For 11 point defects in crystals that contain germanium, distance to the site's neighbours and change in volume per atom were calculated with PBE, using CP2K.

| crystal | crystal structure | defect | mean distance to neighbours (Å) | change in volume (%) |
|---|---|---|---|---|
| Si3Ge4Sn | Cm | 6.25% C | 2.117 | -3.96 |
| Si3Ge5 | P-43m | Bi-doped, cell of 32 atoms | 2.734 | 2.65 |
| Si9Ge7 | P3m1 | 4.76% As | 2.488 | 0.24 |
| Si5Ge4Sn | Imm2 | 20% Ga | 2.479 | 2.24 |
| MoGe2 | Pnma | 6.25% Sb | 2.903 | 1.99 |
| WSiGe | Cm | 11.1% Bi | 2.820 | 3.33 |
| SiGe3 | P-4m2 | Al-doped, cell of 32 atoms | 2.482 | 0.68 |
| Si4Ge7Sn | P3m1 | P-doped, cell of 36 atoms | 2.478 | 0.61 |
| Si5Ge3Sn2 | R3m | 16.7% As | 2.626 | 0.56 |
| SiGe5 | Imm2 | B-doped, +1% biaxial strain in the (001) plane, cell of 30 atoms | 2.135 | -2.08 |
| Ge | P6_3/mmc | 3.12% P | 2.477 | 0.09 |

Crystals with a larger change in volume per atom mostly have a larger distance to the site's neighbours as well. Compare Si5Ge4Sn with 20% Ga and Si5Ge3Sn2 with 16.7% As: the change in volume per atom is larger for Si5Ge4Sn with 20% Ga (2.24 %, against 0.56 %), but the distance to the site's neighbours is smaller (2.479 Å, against 2.626 Å).